## Maximum atomic spin moment and density of crystals of space group P2/m that contain nickel from calculation

The maximum atomic spin moment and density in this table belong to 9 crystals of space group P2/m that contain nickel and result from calculations with PBEsol in VASP. The column with the mean atomic mass follows from the formula and does not depend on the calculations.

```
crystal,max. spin moment of an atom (μB),density (g/cm³),mean atomic mass (u)
NiAu2Pt,0.181,18.00,162
Co2NiCu,1.605,9.40,60
CoNi2Cu,1.633,9.38,60
Co3Ni,1.647,9.45,59
CoNi3O4,2.293,7.05,37
MnFe3Ni4,2.508,8.82,57
Fe7Co5Ni2,2.682,8.69,57
Fe5Co2NiPt2,2.695,11.75,85
MnNiPdPt,3.727,12.76,104
```

Of all entries, MnNiPdPt shows the largest maximum atomic spin moment (3.727 μB) and NiAu2Pt the smallest (0.181 μB). If you sort by maximum atomic spin moment, the mean atomic masses come out with no clear pattern.